# Table of films with (100) faces that contain molybdenum with work function and mean nearest-neighbour distance

Below are work function and mean nearest-neighbour distance for 7 films with (100) faces that contain molybdenum. All numbers come from our own PBEsol calculations in GPAW.

```
crystal        crystal structure                     film  work function (eV)  mean nearest-neighbour distance (Å)
Ti2Mo3(100)                    –  13 Å, Ti at the surface                3.51                               2.5787
WMoSi4(100)                 Cmmm                    9.0 Å                4.37                               2.5300
MoSiGe(100)                 Pnma                    6.2 Å                4.94                               2.5057
TaWMoSi6(100)               Fmm2                    4.6 Å                4.55                               2.5307
TiTaMo3(100)                   –  13 Å, Ta at the surface                3.90                               2.6231
MoGe2(100)                  Pnma                    9.5 Å                4.83                               2.5703
Ta2W3Mo(100)                   –  10 Å, Mo at the surface                4.11                               2.6774
```

The work function and the mean nearest-neighbour distance tend to move in opposite directions: a larger work function usually comes with a smaller mean nearest-neighbour distance. Compare MoGe2(100) with WMoSi4(100): the work function of MoGe2(100) is larger (4.83 eV against 4.37 eV), and still its mean nearest-neighbour distance is larger, at 2.5703 Å against 2.5300 Å. One more counterexample comes from Ta2W3Mo(100) and Ti2Mo3(100). For work function, we get 4.11 eV for Ta2W3Mo(100) and 3.51 eV for Ti2Mo3(100). For mean nearest-neighbour distance, we get 2.6774 Å for Ta2W3Mo(100) and 2.5787 Å for Ti2Mo3(100). So Ta2W3Mo(100) has the larger work function but the larger mean nearest-neighbour distance.